Crystals of space group P4/mmm that contain silver compared by density of states near the Fermi level and lattice parameter a

VASP 6.6.1 calculations at the optB88-vdW level gave the density of states near the Fermi level and lattice parameter a of the 6 crystals of space group P4/mmm that contain silver listed here. Mean atomic masses are taken from the formula and were not calculated.

| crystal | DOS within 0.2 eV of the Fermi level (states/eV per atom) | mean atomic mass (u) | a (Å) |
|---|---|---|---|
| Al5Ag | 0.38 | 40 | 2.8977 |
| Al3NiAg2 | 0.29 | 59 | 2.9582 |
| Cu5Ag | 0.30 | 71 | 2.6895 |
| In5Ag | 0.45 | 114 | 3.3215 |
| AgAu | 0.29 | 152 | 2.9081 |
| AgPt5 | 1.50 | 181 | 2.8082 |

The density of states near the Fermi level does not follow the lattice parameter a in any clear way here. The lattice parameter a ranges from 2.6895 Å for Cu5Ag to 3.3215 Å for In5Ag.